### Results for films that contain thorium: work function and density of states near the Fermi level

This table contains 21 films that contain thorium. Their work function and density of states near the Fermi level were not taken from experiment but calculated with PBEsol in VASP.

```
crystal             crystal structure                     film  work function (eV)  DOS within 0.2 eV of the Fermi level (states/eV per atom)
Th3LaNi4(100)                       –  14 Å, La at the surface                2.35                                                       1.04
Th3B2C3(110)                     P2/m                    5.2 Å                2.38                                                       0.33
Th5Ge2Pb3(11-20)                    –   9 Å, Ge at the surface                3.15                                                       0.79
Th3ZrNi4(100)                       –  14 Å, Zr at the surface                3.18                                                       1.04
Th2SbAs(001)                        –  13 Å, As at the surface                3.24                                                       0.80
Th5Sn2Pb3(11-20)                    –   9 Å, Sn at the surface                3.33                                                       0.81
Th2ZnCu3(10-11)                     –  10 Å, Zn at the surface                3.39                                                       0.78
Th4ZnAg(101)                        –   9 Å, Zn at the surface                3.39                                                       1.37
ThCo(001)                           –   8 Å, Co at the surface                3.40                                                       0.91
Th4ZnCu(101)                        –   9 Å, Zn at the surface                3.43                                                       1.33
Th2AlCu3(10-11)                     –  10 Å, Al at the surface                3.49                                                       0.73
Th4AgHg(101)                        –   9 Å, Hg at the surface                3.55                                                       1.37
Th2CoIr(001)                        –   8 Å, Ir at the surface                3.66                                                       0.69
ThPb3(111)                          –  11 Å, Pb at the surface                3.73                                                       0.81
Th3ZrSi2Ge2(010)                    –  12 Å, Zr at the surface                3.91                                                       1.03
Th5Mn4Pd6Si10(100)                  –  10 Å, Mn at the surface                4.00                                                       0.76
Th3In4Hg2(11-20)                    –   7 Å, In at the surface                4.01                                                       1.05
ThCd2(11-20)                        –   8 Å, Th at the surface                4.04                                                       1.08
Th2Co3NiAs4(100)                    –   8 Å, Ni at the surface                4.15                                                       0.68
ThCuAgGe2(100)                      –   8 Å, Ag at the surface                4.39                                                       0.55
ThSb2(100)                          –   9 Å, Sb at the surface                4.83                                                       0.67
```

Although the density of states near the Fermi level is almost equal for Th3LaNi4(100) and Th3ZrSi2Ge2(010), at 1.04 states/eV per atom and 1.03 states/eV per atom, the work function differs markedly: 2.35 eV for Th3LaNi4(100) against 3.91 eV for Th3ZrSi2Ge2(010). No clear relation between the density of states near the Fermi level and the work function is seen in this table.